**Data brief: density of states near the Fermi level, outward shift of the neighbours and maximum shift of a host atom of point defects in crystals that contain tungsten**

For 14 point defects in crystals that contain tungsten, the density of states near the Fermi level, outward shift of the neighbours and maximum shift of a host atom were calculated with rVV10 using the unnamed code. The results are tabulated below.

```
crystal     crystal structure                                                             defect  DOS within 0.4 eV of the Fermi level (states/eV per atom)  mean outward shift of neighbours (Å)  max. shift of a host atom (Å)
NbWSe3S                  Pmm2                 W vacancy (next to 2 S and 4 Se), cell of 23 atoms                                                      0.520                                   0.1                          0.229
Ta2W2TeS7                P3m1                   Te-on-S antisite (site 3 of 7), cell of 36 atoms                                                      0.461                                   0.1                          0.158
WMo3Te6Se2                  –  Mo vacancy (next to 2 Mo, 1 Se and 5 Te), sheet, cell of 23 atoms                                                      0.409                                   0.0                          0.437
W2Mo2Te7Se                 Pm           W vacancy (next to 2 Se, 4 Te and 2 W), cell of 23 atoms                                                      0.520                                   0.0                          0.618
TaWSe2S2                 P3m1                        Se vacancy (next to 3 Ta), cell of 23 atoms                                                      0.222                                   0.2                          0.412
HfWSe2S2                 P3m1                        Se vacancy (next to 3 Hf), cell of 23 atoms                                                      0.237                                   0.2                          0.611
NbWTeSe3                 P3m1                   W-on-Se antisite (site 1 of 3), cell of 24 atoms                                                      0.638                                  −0.2                          0.166
TaWMo2S8                 Pmm2                  Ta-on-Mo antisite (site 1 of 2), cell of 24 atoms                                                      0.319                                   0.0                          0.033
TiWMo2Te8                Imm2                         Te vacancy (site 3 of 4), cell of 23 atoms                                                      0.580                                  −0.1                          0.077
WSnTeSeS2                P3m1                                Te-on-Se antisite, cell of 24 atoms                                                      0.313                                   0.2                          0.581
WMoTe4                 P2_1/m                  Mo-on-Te antisite (site 1 of 4), cell of 24 atoms                                                      0.398                                  −0.2                          0.471
TaWMoS6                  P3m1                                  S-on-W antisite, cell of 36 atoms                                                      0.361                                   0.1                          0.161
TaW3Te4Se4               P3m1                  Te-on-Se antisite (site 1 of 4), cell of 36 atoms                                                      0.252                                   0.1                          0.108
TaWSeS3                  P3m1                          S vacancy (site 2 of 6), cell of 35 atoms                                                      0.414                                   0.0                          0.077
```

The density of states near the Fermi level was highest for the W-on-Se antisite in NbWTeSe3, with 0.638 states/eV per atom, and lowest for the Se vacancy in TaWSe2S2, with 0.222 states/eV per atom. Where the outward shift of the neighbours was larger, the density of states near the Fermi level was usually lower. The W vacancy in NbWSe3S and the Mo-on-Te antisite in WMoTe4 went against this tendency. The W vacancy in NbWSe3S had the larger outward shift of the neighbours (0.1 Å against −0.2 Å), yet its density of states near the Fermi level (0.520 states/eV per atom) was higher than that of the Mo-on-Te antisite in WMoTe4 (0.398 states/eV per atom). For the 6 entries that contain tantalum, the mean density of states near the Fermi level came to 0.338 states/eV per atom. For the others it came to 0.452 states/eV per atom.